# On the defect formation energy, gap between filled and empty levels and outward shift of the neighbours of tellurium vacancies in crystals that contain sulfur

The following table gives the defect formation energy, gap between filled and empty levels and outward shift of the neighbours of 10 tellurium vacancies in crystals that contain sulfur. Every value in it was calculated with PBEsol in GPAW.

| crystal | crystal structure | defect | defect formation energy (eV) | gap between filled and empty levels (eV) | mean outward shift of neighbours (Å) |
|---|---|---|---|---|---|
| HfTeS | – | Te vacancy, sheet, cell of 35 atoms | 2.26 | 0.0 | 0.34 |
| Ga2TeS2 | I4_1md | Te vacancy, cell of 29 atoms | 2.05 | 1.7 | 0.23 |
| GeSnTeS | R3m | Te vacancy, cell of 27 atoms | 1.95 | 0.0 | -0.06 |
| SnPbTeS | R3m | Te vacancy, cell of 27 atoms | 1.94 | 0.0 | -0.15 |
| Ge3TeSeS | P3m1 | Te vacancy, cell of 23 atoms | 1.92 | 0.3 | -0.15 |
| Ge5Te3S2 | Cm | Te vacancy (site 1 of 3), cell of 29 atoms | 2.25 | 0.1 | -0.30 |
| Ge3Te2S | Cm | Te vacancy (site 2 of 2), cell of 23 atoms | 2.17 | 0.4 | -0.31 |
| Cd4TeSeS2 | R3m | Te vacancy, cell of 31 atoms | 1.87 | 0.5 | -0.35 |
| Zn4TeSeS2 | P3m1 | Te vacancy (site 1 of 2), cell of 47 atoms | 1.89 | 0.5 | -0.39 |
| Ge2TeS | Cm | Te vacancy (site 2 of 2), cell of 31 atoms | 1.68 | 0.0 | -0.71 |

Knowing the gap between filled and empty levels of a crystal in this table tells us little about its outward shift of the neighbours.

All defects here carry no charge. Their energies assume that atoms are exchanged with the pure elements.